The following table contains density and volume per atom for 19 crystals of space group P-3m1 that contain nitrogen. The values were calculated with SevenNet at the SevenNet-l3i5 level.

| crystal | density (g/cm³) | volume per atom (Å³) |
|---|---|---|
| ZrNb3C2N2 | 7.59 | 11.54 |
| ZrTi2WN4 | 8.17 | 10.85 |
| Ti7CrN8 | 5.40 | 9.59 |
| Ti3CN2 | 5.18 | 9.82 |
| NbV2N3 | 6.94 | 9.44 |
| CrWN2 | 11.92 | 9.19 |
| Zr2HfN3 | 9.22 | 12.09 |
| Zr2MoN3 | 7.64 | 11.61 |
| Zr3CN2 | 6.90 | 12.58 |
| Hf2NbN3 | 11.80 | 11.54 |
| TiV2MoN4 | 6.58 | 9.52 |
| YAl2N3 | 4.93 | 10.38 |
| TiWN2 | 10.65 | 10.12 |
| TiMo5N6 | 8.29 | 10.21 |
| TaMo2C2N | 10.54 | 10.79 |
| Nb7CrN8 | 7.77 | 10.88 |
| TaAlN2 | 10.04 | 9.76 |
| Li2MnN2 | 3.77 | 8.53 |
| ZrAlN2 | 5.56 | 10.91 |

The highest density in the table is found for CrWN2 (11.92 g/cm³), the lowest for Li2MnN2 (3.77 g/cm³). Within this set of crystals, the volume per atom shows no evident dependence on the density. The mean atomic mass, in u, divided by the volume per atom, in Å³, gives the density once the quotient is multiplied by 1.6605. The result is then in g/cm³.